For each of 10 crystals of the CdI2 type, the following table gives the formation energy and lattice parameter c as calculated with PBE+D3(BJ) in GPAW.

| crystal | formation energy (eV/atom) | c (Å) |
|---|---|---|
| VO2 | -2.1076 | 4.5462 |
| IrSe2 | -0.2580 | 4.9749 |
| NaS2 | 0.0703 | 5.7472 |
| PtS2 | -0.4627 | 4.6407 |
| MgBr2 | -1.7469 | 6.2649 |
| RhTe2 | -0.4103 | 5.2528 |
| TaTe2 | -0.3237 | 6.6465 |
| HfSe2 | -1.3362 | 6.0665 |
| PtSe2 | -0.3724 | 4.8059 |
| PdS2 | -0.3126 | 4.4876 |

Among these crystals, NaS2 has the highest formation energy, 0.0703 eV/atom, and VO2 the lowest formation energy, -2.1076 eV/atom. Comparing the formation energy with the lattice parameter c across the table reveals no systematic trend. On average, crystals that contain sulfur (3 of them) show a formation energy of -0.2350 eV/atom, and the others one of -0.9364 eV/atom.